**Crystals that contain hafnium, calculated lattice thermal conductivity at 300 K, minimum optical phonon frequency and Young's modulus**

For 10 crystals that contain hafnium, lattice thermal conductivity at 300 K, minimum optical phonon frequency and Young's modulus were calculated with PBEsol using VASP 6.6.1. The results are tabulated below.

| crystal | lattice thermal conductivity at 300 K (W/(m K)) | min. optical phonon at Γ (cm⁻¹) | Young's modulus (GPa) |
|---|---|---|---|
| Hf2N2O (I4/mmm) | 26.54 | 170.68 | 120.7 |
| HfO2 (I4_1/amd) | 16.20 | 117.46 | 136.4 |
| HfPdSn (half-Heusler) | 15.54 | 153.04 | 166.5 |
| HfPdSi (half-Heusler) | 41.40 | 200.06 | 171.6 |
| HfPtSi (half-Heusler) | 27.44 | 184.59 | 188.8 |
| Zr3HfO8 (I-42m) | 3.93 | 85.31 | 201.3 |
| HfNiSi (half-Heusler) | 31.89 | 245.52 | 239.9 |
| ZrHf3O8 (P2/m) | 16.40 | 79.47 | 268.3 |
| ZrHfSi2O8 (I-4m2) | 16.54 | 131.35 | 276.0 |
| HfO2 (rutile) | 24.99 | 96.33 | 276.9 |

Crystals with a higher minimum optical phonon frequency mostly have a higher lattice thermal conductivity at 300 K. One exception is HfPdSn compared with HfO2 (rutile): its minimum optical phonon frequency is higher (153.04 cm⁻¹ against 96.33 cm⁻¹), but its lattice thermal conductivity at 300 K is lower (15.54 W/(m K) against 24.99 W/(m K)). Down the group, the lattice thermal conductivity at 300 K does not change in one direction: HfNiSi 31.89 W/(m K), HfPdSi 41.40 W/(m K), HfPtSi 27.44 W/(m K).